The table below lists the calculated bulk modulus, net spin moment per atom and shear modulus of 6 crystals of three elements, obtained with r2SCAN+rVV10 in VASP 6.6.1.

```
crystal,structure,bulk modulus (GPa),net moment per atom (μB),shear modulus (GPa)
NiAs2O6,P-31m,186.1,0.2,101.76
SrMnO3,cubic perovskite,204.2,0.0,128.82
NiH2O2,P3m1,62.0,0.4,10.61
SrCrO3,cubic perovskite,198.6,0.0,111.93
KCoF3,cubic perovskite,97.2,0.6,24.24
NiSb2O6,P-31m,158.4,0.2,76.47
```

In this set the net spin moment per atom and the shear modulus pull in opposite directions: where the net spin moment per atom is larger, the shear modulus is mostly lower. KCoF3 does not fit this tendency: its net spin moment per atom is larger than that of NiH2O2 (0.6 μB against 0.4 μB), yet its shear modulus is higher (24.24 GPa against 10.61 GPa).